The table lists the shear modulus and maximum zone-centre phonon frequency without LO shift of 15 crystals that contain tin, all calculated with r2SCAN in VASP.

<table>
<tr><th>crystal</th><th>structure</th><th>shear modulus (GPa)</th><th>max. phonon at Γ, no LO shift (cm⁻¹)</th></tr>
<tr><td>IrSn2</td><td>fluorite</td><td>37</td><td>150</td></tr>
<tr><td>Mg4GeSn</td><td>P4/mmm</td><td>41</td><td>319</td></tr>
<tr><td>Si3SnO8</td><td>Cmmm</td><td>175</td><td>925</td></tr>
<tr><td>Ge3Sn</td><td>P-4m2</td><td>42</td><td>262</td></tr>
<tr><td>ThSn3</td><td>Cu3Au type</td><td>30</td><td>133</td></tr>
<tr><td>ZrFe2Sn</td><td>Heusler</td><td>116</td><td>250</td></tr>
<tr><td>Si7Sn</td><td>I-42m</td><td>61</td><td>506</td></tr>
<tr><td>Si7Sn</td><td>P-4m2</td><td>60</td><td>494</td></tr>
<tr><td>Si5Sn3</td><td>P-43m</td><td>47</td><td>428</td></tr>
<tr><td>SnO2</td><td>Pa-3</td><td>116</td><td>656</td></tr>
<tr><td>KSnPBr2</td><td>P-6m2</td><td>13</td><td>352</td></tr>
<tr><td>SnSb</td><td>rock salt</td><td>30</td><td>70</td></tr>
<tr><td>SnSiO4</td><td>Cmmm</td><td>140</td><td>859</td></tr>
<tr><td>SnSiO3</td><td>cubic perovskite</td><td>131</td><td>591</td></tr>
<tr><td>Sn5C3</td><td>P-43m</td><td>42</td><td>480</td></tr>
</table>

Of the crystals in the table, Si3SnO8 had the highest maximum zone-centre phonon frequency without LO shift, at 925 cm⁻¹, and SnSb the lowest, at 70 cm⁻¹. Crystals with a higher shear modulus mostly had a higher maximum zone-centre phonon frequency without LO shift as well. One counterexample was ZrFe2Sn, whose shear modulus of 116 GPa was higher than that of Sn5C3, at 42 GPa. Its maximum zone-centre phonon frequency without LO shift, 250 cm⁻¹, was nevertheless lower than the 480 cm⁻¹ found for Sn5C3. Splitting the table into the 4 crystals that contain oxygen and the rest gave mean maximum zone-centre phonon frequencies without LO shift of 758 cm⁻¹ and 313 cm⁻¹.